Listed here are 10 crystals that contain potassium together with their volume per atom and density. All values were obtained from PBE calculations carried out in the unnamed plane-wave code.

```
crystal            volume per atom (Å³)  density (g/cm³)
KNbO3 (P4mm)                      13.48             4.44
KC (CsCl type)                    20.84             2.04
K2AlRu4 (P6/mmm)                  20.91             5.78
KAu2H (P4/mmm)                    22.61             7.97
KMo (CsCl type)                   25.78             4.35
KScSe2 (Pmmn)                     26.77             3.75
KH (P6_3/mmc)                     27.32             1.22
KLi (rock salt)                   51.35             0.74
K3Sc (Cu3Au type)                 53.72             1.25
KI2 (Pn-3m)                       81.45             1.99
```

The highest density belongs to KAu2H (7.97 g/cm³), the lowest to KLi (0.74 g/cm³). There is a general tendency for the density to be lower when the volume per atom is larger. Compared with KNbO3, KAu2H has a larger volume per atom (22.61 Å³ versus 13.48 Å³) but a higher density (7.97 g/cm³ versus 4.44 g/cm³), contrary to the general pattern. Because density is mean atomic mass divided by volume per atom, a larger volume can be outweighed by heavier atoms. This is the case for KAu2H, whose atoms average 108.51 u against 36.00 u for KNbO3, making it the denser crystal. In the case of KMo and KC, too, the expected relation does not hold. The volume per atom of KMo is larger (25.78 Å³ versus 20.84 Å³ for KC), but the density of KMo is higher (4.35 g/cm³ versus 2.04 g/cm³). Despite occupying more volume per atom, KMo is denser than KC. Its mean atomic mass of 67.52 u, compared with 25.55 u for KC, accounts for this, since density is mean atomic mass over volume per atom.